The following table covers 11 crystals that contain silicon. The formation energy and mean nearest-neighbour distance given there were calculated in UPET 0.3.1 with PET-OMat-S.

```
crystal      structure  formation energy (eV/atom)  mean nearest-neighbour distance (Å)
Si2CN4            Aea2                     -0.7423                                 1.50
SiP2C             P2_1                      0.4211                                 1.88
Si3Ge2C3          Cmm2                      0.3363                                 2.02
SiS2             I-42d                     -0.6388                                 2.15
CuSiC     half-Heusler                      1.3250                                 2.28
SiGe7               Cm                      0.0083                                 2.46
SiGe5             P2_1                      0.1573                                 2.48
HfTi5Si4          P4/m                     -0.7530                                 2.53
HfNbSi4           F222                     -0.5030                                 2.59
SrIn2Si2          P4mm                      0.0146                                 2.85
Si3Sn            Fm-3m                      0.6206                                 2.87
```

Of the crystals in the table, CuSiC has the highest formation energy, at 1.3250 eV/atom, and HfTi5Si4 has the lowest formation energy, at -0.7530 eV/atom. There is no evident connection between the mean nearest-neighbour distance and the formation energy among these crystals.